We use UPET with PET-OMat-S to calculate the surface energy and mean nearest-neighbour distance of 15 films that contain titanium. The table shows the results.

| crystal | crystal structure | film | surface energy (J/m²) | mean nearest-neighbour distance (Å) |
|---|---|---|---|---|
| ZrTiO4(001) | P2_1 | 15.3 Å | 2.11 | 1.9445 |
| La2MgTiO6(11-20) | R-3 | 11.1 Å | 0.89 | 2.0391 |
| ZrTiN2(11-20) | R-3m | 7.8 Å | 2.36 | 2.0724 |
| Ti2CN(110) | P4/mmm | 10.6 Å | 1.27 | 2.0861 |
| HfTi2N3(010) | C2/c | 4.6 Å | 2.63 | 2.0975 |
| TiTaAlC(10-10) | P-3m1 | 8.0 Å | 2.62 | 2.2643 |
| TiNiGe(100) | Pnma | 9.3 Å | 1.95 | 2.3775 |
| TiSiGe(100) | Fdd2 | 4.9 Å | 1.14 | 2.3862 |
| TiMo2(010) | P2_1/m | 4.4 Å | 2.34 | 2.4848 |
| TiAs(11-20) | P6_3/mmc | 9.1 Å | 1.30 | 2.4953 |
| Ti2Ag2SiGe(100) | Pmn2_1 | 5.7 Å | 1.50 | 2.5698 |
| TiW2(110) | C2/m | 7.8 Å | 2.81 | 2.6007 |
| Ti2Cu(100) | I4/mmm | 4.3 Å | 1.98 | 2.6050 |
| TiW(010) | Cmmm | 9.0 Å | 2.16 | 2.6894 |
| TiCrSb2(10-10) | P-3m1 | 14.0 Å | 0.93 | 2.7337 |

The surface energy does not follow the mean nearest-neighbour distance in any clear way here.